Set: 17 crystals that contain gallium. Quantities: band gaps. Source: PBE0@PBE calculations in GPAW 26.7.0. Geometry relaxation was done separately, using PBEsol. The mean atomic mass was not computed in these runs. It is set by the composition.

```
crystal              band gap (eV)  mean atomic mass (u)
Mg2Al3GaO8 (Cm)                5.8                    23
Li3AlGa2O6 (C2/m)              7.0                    24
GaAlN2 (I4_1/amd)              4.1                    31
YAl2Ga2N5 (R3m)                2.6                    35
BaAlGaH2O3 (P-62c)             4.9                    36
Al2GaP3 (C222_1)               2.9                    36
AlGa2P3 (Imm2)                 2.9                    43
LuAlGa2O6 (R3)                 5.8                    44
LaYGa2O6 (P4/mmm)              5.5                    46
AlGaAsP (C2)                   2.5                    51
ZrGa2PbO6 (R32)                4.0                    53
Sr3GaN3 (P6_3/m)               2.2                    54
BaAlGaBr2O3 (P-62c)            4.6                    55
AgGaS2 (P-4m2)                 2.3                    60
Ga3SbP2 (I-4m2)                1.9                    65
Ba3GaN3 (P6_3/m)               1.9                    75
AlGa2Sb3 (I-4m2)               1.6                    89
```

The band gap spans from 1.6 eV for AlGa2Sb3 to 7.0 eV for Li3AlGa2O6. In most cases, where the mean atomic mass is higher, the band gap is smaller.

The trend fails for LaYGa2O6 against YAl2Ga2N5. Mean atomic mass: 46 u and 35 u. Band gap: 5.5 eV and 2.6 eV. The band gap of LaYGa2O6 is larger despite the higher mean atomic mass. The same break in the trend appears for LuAlGa2O6 and GaAlN2. The mean atomic mass of LuAlGa2O6 (44 u) is higher than that of GaAlN2 (31 u). Even so, the band gap of LuAlGa2O6 (5.8 eV) is larger than that of GaAlN2 (4.1 eV). Group 1: the 7 crystals that contain oxygen, mean band gap 5.4 eV. Group 2: all others, mean band gap 2.5 eV.